Computed transverse speed of sound, band gap and mean nearest-neighbour distance of crystals of four elements

Calculations with r2SCAN in VASP gave the transverse speed of sound, band gap and mean nearest-neighbour distance shown here. The table contains 12 crystals of four elements.

```
crystal	transverse speed of sound (km/s)	band gap (eV)	mean nearest-neighbour distance (Å)
Ti2SiGeO8 (I-4m2)	4.576	3.092	1.7286
CaTaNO2 (P4/mmm)	4.305	0.857	2.1587
LaSc2AlN4 (P2/m)	4.321	0.693	2.1962
ZrTiCN (P4/mmm)	5.564	0.000	2.2175
CuSnPF (P4/mmm)	2.735	0.000	2.2456
BaNbPO2 (P4/mmm)	3.667	0.000	2.3416
AlGaSbP (Pm)	3.050	0.667	2.4435
GaHgSbS (R3m)	2.011	0.000	2.4758
TiMnIrGe (F-43m)	3.205	0.497	2.5873
GaIn2Bi2P (I-4m2)	1.892	0.000	2.6820
InAgTeSe (I2_12_12_1)	1.545	0.444	2.6835
Sr6BiPN2 (Fm-3m)	2.942	0.701	2.7872
```

Among these crystals, the transverse speed of sound is highest for ZrTiCN (5.564 km/s). It is lowest for InAgTeSe (1.545 km/s). A larger mean nearest-neighbour distance tends to go with a lower transverse speed of sound. The rule does not hold for every pair. Against the trend, the transverse speed of sound of TiMnIrGe is higher than that of CuSnPF, at 3.205 km/s against 2.735 km/s. This holds although the mean nearest-neighbour distance of TiMnIrGe is larger, at 2.5873 Å against 2.2456 Å.